Lattice parameter c, density and mean nearest-neighbour distance, computed for crystals of the WC type

Below you'll find the lattice parameter c, density and mean nearest-neighbour distance of 9 crystals of the WC type. Everything was calculated in LAMMPS at the EAM level. The mean atomic mass follows directly from the chemical formula, so no calculation was needed for it.

```
crystal  mean atomic mass (u)  c (Å)  density (g/cm³)  mean nearest-neighbour distance (Å)
CoPt                   127.01   4.13             16.6                               2.5741
NiCu                    61.12   4.22              8.8                               2.5111
TiNi                    53.28   4.28              6.1                               2.6821
CuAg                    85.71   4.43              9.5                               2.7377
NiAg                    83.28   4.43              9.5                               2.7272
AgPt                   151.48   4.78             16.3                               2.7340
TiAu                   122.42   4.79             11.4                               2.9335
TiAg                    77.87   4.84              7.3                               2.9034
MgTi                    36.09   5.19              3.1                               2.9493
```

MgTi has the largest lattice parameter c here, 5.19 Å. At the other end is CoPt, with 4.13 Å. Roughly speaking, crystals with a larger lattice parameter c tend to have a larger mean nearest-neighbour distance too. One exception is NiCu against CoPt: NiCu has the larger lattice parameter c (4.22 Å versus 4.13 Å), but its mean nearest-neighbour distance is smaller, 2.5111 Å versus 2.5741 Å. Averaged over the 3 crystals that contain nickel, lattice parameter c comes to 4.31 Å. For all the others it's 4.69 Å.